This table presents the ionisation energy and mean nearest-neighbour distance of 11 sheets that contain oxygen. The values were computed with PBE+D3(BJ) using the unnamed plane-wave code.

<table>
<tr><th>crystal</th><th>form</th><th>ionisation energy (eV)</th><th>mean nearest-neighbour distance (Å)</th></tr>
<tr><td>Sn2PbO3</td><td>2 layers</td><td>4.12</td><td>2.221</td></tr>
<tr><td>SnO</td><td>5 layers</td><td>4.17</td><td>2.242</td></tr>
<tr><td>PbO</td><td>2 layers</td><td>4.69</td><td>2.253</td></tr>
<tr><td>ZnSn2O3</td><td>2 layers</td><td>4.86</td><td>2.076</td></tr>
<tr><td>Au2SO4</td><td>single layer</td><td>5.85</td><td>1.660</td></tr>
<tr><td>As2O3</td><td>single layer</td><td>6.06</td><td>1.811</td></tr>
<tr><td>WMoO4</td><td>5 layers</td><td>6.20</td><td>2.030</td></tr>
<tr><td>HgSO4</td><td>single layer</td><td>7.37</td><td>1.601</td></tr>
<tr><td>NiO2</td><td>2 layers</td><td>7.95</td><td>1.878</td></tr>
<tr><td>V2O5</td><td>2 layers</td><td>8.74</td><td>1.698</td></tr>
<tr><td>Nb2O5</td><td>single layer</td><td>9.28</td><td>1.838</td></tr>
</table>

As a rule, those crystals whose mean nearest-neighbour distance is larger have an ionisation energy that is lower. An exception is NiO2 compared with Au2SO4. Its mean nearest-neighbour distance is larger: 1.878 Å versus 1.660 Å. Its ionisation energy is higher: 7.95 eV versus 5.85 eV.